Point defects in crystals that contain iridium and their distance to the site's neighbours and density of states near the Fermi level

We calculated the distance to the site's neighbours and density of states near the Fermi level of 9 point defects in crystals that contain iridium. The method was r2SCAN. The calculations ran in VASP.

<table>
<tr><th>crystal</th><th>crystal structure</th><th>defect</th><th>mean distance to neighbours (Å)</th><th>DOS within 0.4 eV of the Fermi level (states/eV per atom)</th></tr>
<tr><td>Zr2Ir</td><td>I4/mcm</td><td>Cu-doped, cell of 24 atoms</td><td>2.806</td><td>1.052</td></tr>
<tr><td>Nb3Ir</td><td>Pm-3n</td><td>25% Pt</td><td>2.898</td><td>0.776</td></tr>
<tr><td>CuIrMo6</td><td>P4/mmm</td><td>16.7% W</td><td>2.789</td><td>0.758</td></tr>
<tr><td>Ir3RuO8</td><td>C2/m</td><td>6.25% N</td><td>1.935</td><td>0.441</td></tr>
<tr><td>NbIr3</td><td>Cu3Au type</td><td>4.17% Co</td><td>2.727</td><td>0.414</td></tr>
<tr><td>IrSn2</td><td>fluorite</td><td>Sb-doped, cell of 24 atoms</td><td>2.737</td><td>0.395</td></tr>
<tr><td>Sc4Ir7Si6</td><td>Im-3m</td><td>Sb-doped, cell of 34 atoms</td><td>2.649</td><td>0.353</td></tr>
<tr><td>PdPt2IrSi4</td><td>Pm</td><td>6.25% Ge</td><td>2.627</td><td>0.223</td></tr>
<tr><td>Al3CoCuIr</td><td>P4mm</td><td>Si-doped, cell of 24 atoms</td><td>2.514</td><td>0.213</td></tr>
</table>

The distance to the site's neighbours and the density of states near the Fermi level tend to rise together. There may be exceptions. An exception is Sb-doped Sc4Ir7Si6. Its distance to the site's neighbours of 2.649 Å is larger than the 1.935 Å of Ir3RuO8 with 6.25% N. Its density of states near the Fermi level of 0.353 states/eV per atom is lower than the 0.441 states/eV per atom of Ir3RuO8 with 6.25% N. The highest density of states near the Fermi level in the table belongs to Cu-doped Zr2Ir, at 1.052 states/eV per atom. The lowest belongs to Si-doped Al3CoCuIr, at 0.213 states/eV per atom.